### Density and lattice parameter a of crystals of the WC type that contain molybdenum

I ran PET-OMAD-S calculations in UPET 0.3.1 for 10 crystals of the WC type that contain molybdenum, and the table collects their density and lattice parameter a. I took the mean atomic mass straight from the formula, not from the calculations.

```
crystal  density (g/cm³)  mean atomic mass (u)   a (Å)
MoP                 7.49                 63.46  3.1863
MoB                 7.97                 53.38  2.9421
MoC                 8.82                 53.98  2.8924
MoGe                9.02                 84.29  3.1795
MoN                 9.23                 54.98  2.8426
MoSb                9.47                108.86  3.4872
RuMo               11.45                 98.51  2.7442
RhMo               11.59                 99.43  2.7283
OsMo               16.32                143.09  2.7481
IrMo               16.40                144.09  2.7569
```

I see a general tendency for a higher density to go with a smaller lattice parameter a. One case against the trend: for MoSb the density is 9.47 g/cm³ and the lattice parameter a is 3.4872 Å, for MoB the density is 7.97 g/cm³ and the lattice parameter a is 2.9421 Å. The higher density here comes with the larger lattice parameter a. Of all entries, MoSb has the largest lattice parameter a, at 3.4872 Å, and RhMo has the smallest, at 2.7283 Å.